## Results for crystals that contain selenium: band gap and maximum atomic spin moment

For 13 crystals that contain selenium, the band gap and maximum atomic spin moment come from calculations with PBEsol in SIESTA. The table collects them. The crystal structures were relaxed beforehand with another method, PBE.

| crystal | structure | band gap (eV) | max. spin moment of an atom (μB) |
|---|---|---|---|
| RuPbSe4 | Cmmm | 0.000 | 0.00 |
| CoSe2 | Pa-3 | 0.000 | 0.50 |
| TaVSe5 | I4mm | 0.000 | 0.94 |
| V4SeS7 | R3m | 0.000 | 0.96 |
| BaV2PbSe6 | P-6m2 | 0.000 | 1.09 |
| ZnCr2Se4 | spinel | 0.221 | 3.18 |
| VCrSe2 | C2/m | 0.000 | 3.67 |
| MnGe3Se3S | R3m | 0.256 | 4.36 |
| MnPbSe2 | I4_1/amd | 0.288 | 4.37 |
| MgMnSe2 | Fd-3m | 1.083 | 4.38 |
| CaMnSe2 | I4_1/amd | 1.038 | 4.41 |
| MnZnSe2 | R3m | 0.365 | 4.52 |
| MgMnSe2 | R3m | 0.840 | 4.53 |

In general, a larger maximum atomic spin moment goes with a larger band gap. MnZnSe2 and MgMnSe2 (Fd-3m) go against this. MnZnSe2 has a larger maximum atomic spin moment (4.52 μB against 4.38 μB), yet its band gap is smaller (0.365 eV against 1.083 eV). MnGe3Se3S and CaMnSe2 are close in maximum atomic spin moment, at 4.36 μB and 4.41 μB. In band gap they are far apart, at 0.256 eV and 1.038 eV.